# Summary: mean nearest-neighbour distance and density of crystals of four elements

Using VASP with r2SCAN+D3(BJ), I calculated the mean nearest-neighbour distance and density of 8 crystals of four elements, and these are the values.

| crystal | structure | mean nearest-neighbour distance (Å) | density (g/cm³) |
|---|---|---|---|
| TiWTe2Se2 | P-6m2 | 2.6501 | 7.564 |
| W2Mo2Se5S3 | Cm | 2.4553 | 7.454 |
| HfWSe2S2 | Pm | 2.4928 | 7.722 |
| BiSb3Te3S3 | Cm | 2.8080 | 5.982 |
| ZrHfTi2Se8 | P3m1 | 2.6151 | 5.855 |
| W3MoTe4S4 | P3m1 | 2.5209 | 8.395 |
| VMo3Te5S3 | Pm | 2.5364 | 6.627 |
| Ga8Te3Se3S2 | Pm | 2.4498 | 4.971 |

Knowing the mean nearest-neighbour distance of a crystal here says little about its density. The mean nearest-neighbour distance hardly separates W2Mo2Se5S3 (2.4553 Å) from Ga8Te3Se3S2 (2.4498 Å), but the density does, at 7.454 g/cm³ and 4.971 g/cm³. The largest mean nearest-neighbour distance I found is that of BiSb3Te3S3 (2.8080 Å). The smallest mean nearest-neighbour distance is that of Ga8Te3Se3S2 (2.4498 Å).